**Computed values for crystals of space group R32: degree of spin polarisation near the Fermi level, volume per atom and maximum atomic spin moment**

The table covers 6 crystals of space group R32. Its columns give the degree of spin polarisation near the Fermi level, volume per atom and maximum atomic spin moment, as calculated with PBEsol in VASP.

<table>
<tr><th>crystal</th><th>degree of spin polarisation (%)</th><th>volume per atom (Å³)</th><th>max. spin moment of an atom (μB)</th></tr>
<tr><td>SrZrFe2O6</td><td>77.19</td><td>10.638</td><td>2.599</td></tr>
<tr><td>Fe2Pt</td><td>52.79</td><td>12.849</td><td>2.690</td></tr>
<tr><td>SrLaFe2O6</td><td>51.50</td><td>11.009</td><td>2.689</td></tr>
<tr><td>V2Al3As3</td><td>39.54</td><td>15.303</td><td>1.061</td></tr>
<tr><td>BaHfTi2O6</td><td>36.49</td><td>11.963</td><td>0.581</td></tr>
<tr><td>TiAl5</td><td>5.78</td><td>15.987</td><td>0.196</td></tr>
</table>

The smallest volume per atom is found for SrZrFe2O6, with 10.638 Å³. The largest is found for TiAl5, with 15.987 Å³. Most crystals with a higher degree of spin polarisation near the Fermi level show a smaller volume per atom. Fe2Pt and SrLaFe2O6 are an exception. Fe2Pt has the higher degree of spin polarisation near the Fermi level (52.79 % against 51.50 %). Yet its volume per atom is larger, at 12.849 Å³ against 11.009 Å³. Averaged over the 3 crystals that contain oxygen, the volume per atom is 11.203 Å³. Averaged over the others, it is 14.713 Å³.

Calculations of this kind do not show whether all of these crystals can be made. Some of them exist only on paper.